We calculated the change in volume per atom, distance to the site's neighbours and density of states near the Fermi level of 16 point defects in crystals that contain selenium with PBE+D3(BJ) as implemented in the unnamed plane-wave code, and the values are collected in the table.

```
crystal      crystal structure                      defect  change in volume (%)  mean distance to neighbours (Å)  DOS within 0.4 eV of the Fermi level (states/eV per atom)
NbSn2Se2S4                P3m1  Bi-doped, cell of 36 atoms                   0.7                             3.05                                                       0.35
NbSeS                       Pm                    12.5% Bi                   4.6                             2.81                                                       0.51
AuSe                      C2/m  Hg-doped, cell of 32 atoms                  -0.4                             2.71                                                       0.23
VWSe2S2                   P3m1  Bi-doped, cell of 24 atoms                   5.3                             2.70                                                       0.50
GeSeS                    P-3m1                    4.17% In                   0.6                             2.69                                                       0.24
Zr3TiSe7S                 P3m1  As-doped, cell of 36 atoms                  -1.0                             2.67                                                       0.28
TaWSe2S2                  P3m1                    12.5% As                  -0.6                             2.66                                                       0.39
Pt5Se8S2                 P-3m1                    12.5% Sb                   1.6                             2.63                                                       0.28
HfTaSeS3                  P3m1   Y-doped, cell of 24 atoms                   0.7                             2.63                                                       0.33
Pt3Se4S2                  P3m1                    6.25% Br                   1.0                             2.62                                                       0.26
NbMoSeS3                  P3m1  Br-doped, cell of 24 atoms                   0.4                             2.61                                                       0.48
Pt2Se3S                   P3m1  Cl-doped, cell of 36 atoms                   0.7                             2.58                                                       0.27
NbWSe4                   P-6m2                      25% Cl                  -2.6                             2.57                                                       0.70
W2Mo2Te5Se3                 Pm  As-doped, cell of 24 atoms                  -1.9                             2.55                                                       0.33
Pt4TeSe6S                 P3m1  As-doped, cell of 48 atoms                  -0.2                             2.52                                                       0.28
HfTaTeSe3                   Pm   S-doped, cell of 24 atoms                  -0.5                             2.49                                                       0.41
```

No clear relation between the distance to the site's neighbours and the density of states near the Fermi level was found in this table. The highest density of states near the Fermi level in the set belonged to NbWSe4 with 25% Cl, at 0.70 states/eV per atom, while Hg-doped AuSe had the lowest density of states near the Fermi level, at 0.23 states/eV per atom.